The table lists volume per atom and minimum direct gap for 15 crystals that contain strontium, calculated at the PBE level with VASP.

```
crystal      structure  volume per atom (Å³)  minimum direct gap (eV)
Sr3Ti2SnO9       P-3m1                12.785                      2.6
Sr2ZnMoO6        Fm-3m                12.887                      2.3
Ba2SrTi3O9        Pmm2                13.101                      2.4
Sr7CaSn8O24      Pm-3m                13.846                      1.0
SrHf2PbO6       P4/mmm                14.244                      3.2
Ba2SrHf3O9       P-3m1                14.613                      3.8
BaSrZr2O6        I-42m                14.703                      3.5
Ba2SrZr3O9        Amm2                14.941                      3.5
Sr4ScNbO8         C2/m                15.037                      2.4
SrPbO3            Cmcm                15.067                      0.8
SrCaMg2H8        P-3m1                16.706                      2.5
SrBIF4           F-43m                18.358                      4.7
BaSrH4          P4/mmm                19.087                      1.0
Sr2NF             R-3m                19.471                      1.6
Sr3CaSe4          Cmmm                30.091                      2.2
```

- Sr3CaSe4 has the largest volume per atom (30.091 Å³), Sr3Ti2SnO9 the smallest (12.785 Å³).
- Across the table, the volume per atom gives little indication of the minimum direct gap.
- Similar volume per atom (15.037 Å³ for Sr4ScNbO8, 15.067 Å³ for SrPbO3) does not imply similar minimum direct gap here: 2.4 eV against 0.8 eV.
- A mean volume per atom of 14.122 Å³ holds for the 10 crystals that contain oxygen, compared with 20.743 Å³ for the others.

Volumes from PBE are usually slightly larger than measured, making densities slightly too low.